# Point defects in crystals that contain aluminium: change in volume per atom and distance to the site's neighbours

The following table holds calculated change in volume per atom and distance to the site's neighbours for 19 point defects in crystals that contain aluminium. VASP 6.6.1 was used with r2SCAN for all of them.

| crystal | crystal structure | defect | change in volume (%) | mean distance to neighbours (Å) |
|---|---|---|---|---|
| AlGa3P2N2 | P3m1 | Se-doped, cell of 32 atoms | 5.97 | 2.478 |
| AlBN2 | P-4m2 | In-doped, cell of 32 atoms | 3.04 | 2.033 |
| AlIn5N6 | P3m1 | As-doped, cell of 48 atoms | 2.86 | 2.463 |
| Al2In4SbAs5 | Cm | Sn-doped, cell of 24 atoms | 2.81 | 2.719 |
| AlGa5Sb6 | P3m1 | Pb-doped, cell of 36 atoms | 2.65 | 2.920 |
| Al5InAs6 | Cm | Sn-doped, cell of 24 atoms | 2.56 | 2.665 |
| Ti3Al2Cu2 | I4mm | 25% Pt | 1.67 | 2.741 |
| AlInAsP | P3m1 | Sn-doped, cell of 36 atoms | 1.54 | 2.662 |
| Al4CuPt3 | R3 | Au-doped, cell of 32 atoms | 1.11 | 2.653 |
| AlN | wurtzite | Ir-doped, cell of 48 atoms | 1.08 | 2.090 |
| TiNbAlC | P-3m1 | Sc-doped, cell of 32 atoms | 0.99 | 2.245 |
| KAlSiO4 | P31c | 16.7% Ba | 0.66 | 2.916 |
| Al5GaSb6 | Cm | 20% Si | -0.03 | 2.665 |
| Al4Cu15 | P4/mmm | 25% Zn | -0.21 | 2.573 |
| Al3SbAsP | P3m1 | 3.7% Si | -0.41 | 2.485 |
| Hf3TiAl2C2 | P3m1 | W-doped, cell of 32 atoms | -0.77 | 2.128 |
| Ti4Nb3Al9 | P4/mmm | V-doped, cell of 32 atoms | -0.78 | 2.799 |
| Al5Sb2P3 | I-4m2 | 20% Zn | -0.90 | 2.404 |
| Al5Mo | P6_322 | 25% Mn | -1.68 | 2.726 |

Compare the distance to the site's neighbours with the change in volume per atom. No clear pattern appears. The largest change in volume per atom in the table belongs to Se-doped AlGa3P2N2, at 5.97 %. The smallest belongs to Al5Mo with 25% Mn, at -1.68 %.